**Mean nearest-neighbour distance, heat capacity at 300 K and transverse speed of sound in a set of crystals of three elements**

Here we look at 9 crystals of three elements. Their mean nearest-neighbour distance, heat capacity at 300 K and transverse speed of sound were calculated with PBEsol in Quantum ESPRESSO 7.5 and are given in the table.

| crystal | mean nearest-neighbour distance (Å) | isobaric heat capacity at 300 K (J/(K·mol of atoms)) | transverse speed of sound (km/s) |
|---|---|---|---|
| YB2C2 (P4/mbm) | 1.7457 | 14 | 5.45 |
| HfTaB4 (Pmmm) | 2.0078 | 16 | 4.49 |
| GaInN2 (R3m) | 1.9935 | 19 | 3.26 |
| ScZrN2 (P4/mmm) | 2.2497 | 19 | 5.49 |
| Si2As2O (Cmc2_1) | 1.9434 | 20 | 2.84 |
| LaYS2 (P4/mmm) | 2.8222 | 24 | 2.86 |
| Ca3Tl2Cd (P-3m1) | 3.2681 | 25 | 1.83 |
| YPb3S4 (Pm-3m) | 2.9053 | 25 | 1.75 |
| LiAg3Br4 (Pm-3m) | 2.8242 | 26 | 1.41 |

The transverse speed of sound and the heat capacity at 300 K mostly move in opposite directions here. ScZrN2 and HfTaB4 go against this. Although ScZrN2 has the higher transverse speed of sound of the two, 5.49 km/s against 4.49 km/s, its heat capacity at 300 K is higher, 19 J/(K·mol of atoms) against 16 J/(K·mol of atoms). The transverse speed of sound is almost identical for YB2C2 and ScZrN2, 5.45 km/s against 5.49 km/s, yet their heat capacities at 300 K differ clearly, 14 J/(K·mol of atoms) against 19 J/(K·mol of atoms). The highest transverse speed of sound belongs to ScZrN2 (5.49 km/s). The lowest transverse speed of sound belongs to LiAg3Br4 (1.41 km/s).